For a first look at crystals that contain oxygen, the table shows the band gap and mean nearest-neighbour distance of 6 of them, as calculated with r2SCAN in VASP. One column is different from the rest: the mean atomic mass follows from the formula and is not a calculated result.

```
crystal             band gap (eV)  mean nearest-neighbour distance (Å)  mean atomic mass (u)
GaPbBO4 (Pnma)                3.6                               1.6652                  50.2
Si2GeSnO8 (Pm)                3.2                               1.8290                  31.3
WO3 (R-3c)                    1.3                               1.9058                  58.0
FeRuSb2O6 (R3)                0.0                               2.0012                  49.6
HfWO4 (Pmmm)                  0.0                               2.0276                  71.1
Sr2TaBiO6 (P4/mmm)            0.0                               2.2307                  66.1
```

There is a tendency here: a larger band gap usually goes along with a smaller mean nearest-neighbour distance.